For 9 crystals of space group P3m1, the elastic constant C33 and elastic constant C12 were calculated with PET-OMat-S+D3(BJ) in UPET 0.3.1 and are given in the table.

| crystal | C33 (GPa) | C12 (GPa) |
|---|---|---|
| AlGa2InTe4 | 35.94 | 21 |
| Ga5InSb6 | 98.38 | 35 |
| ScAlGaN3 | 487.54 | 139 |
| Ga4Te3S | 30.13 | 20 |
| ScInN2 | 159.84 | 114 |
| GaInS2 | 42.96 | 26 |
| Al3Ga5Te2Se3S3 | 36.83 | 23 |
| HfSnS4 | 34.12 | 36 |
| Zn2Hg2TeSe2S | 101.80 | 41 |

- As a tendency, the elastic constant C12 increases with the elastic constant C33.
- GaInS2 has a higher elastic constant C33 than HfSnS4, 42.96 GPa against 34.12 GPa. Its elastic constant C12 is nevertheless lower, 26 GPa against 36 GPa.
- The elastic constant C12 ranges from 20 GPa for Ga4Te3S to 139 GPa for ScAlGaN3.

Whether all of these crystals can be made is not shown by the calculations. Some exist only on paper.